# A table of minimum direct gaps for crystals of space group C2

We report the minimum direct gaps of 8 crystals of space group C2, calculated at the GLLB-SC level with GPAW. Geometry relaxation had been carried out with PBE before these calculations. The mean atomic mass is not a calculated result but follows from the formula.

```
crystal     minimum direct gap (eV)  mean atomic mass (u)
K6TaNbSe16                     1.61                 73.83
Au2BiAsO8                      2.64                 67.15
Al6Sb2AsP3                     1.71                 47.77
Sb2AsPO10                      4.38                 36.39
YInSi2O7                       6.44                 33.81
Al3As2PO12                     7.35                 25.21
Si2GeO6                        8.00                 24.98
Si3GeO8                        8.07                 23.74
```

The largest minimum direct gap in the table belongs to Si3GeO8 (8.07 eV), the smallest to K6TaNbSe16 (1.61 eV). Crystals with a larger minimum direct gap tend to have a lower mean atomic mass. This does not hold for Au2BiAsO8 and Al6Sb2AsP3: Au2BiAsO8 has the larger minimum direct gap (2.64 eV against 1.71 eV), but its mean atomic mass is higher (67.15 u against 47.77 u). The 3 crystals that contain silicon have a mean minimum direct gap of 7.50 eV, the others 3.54 eV.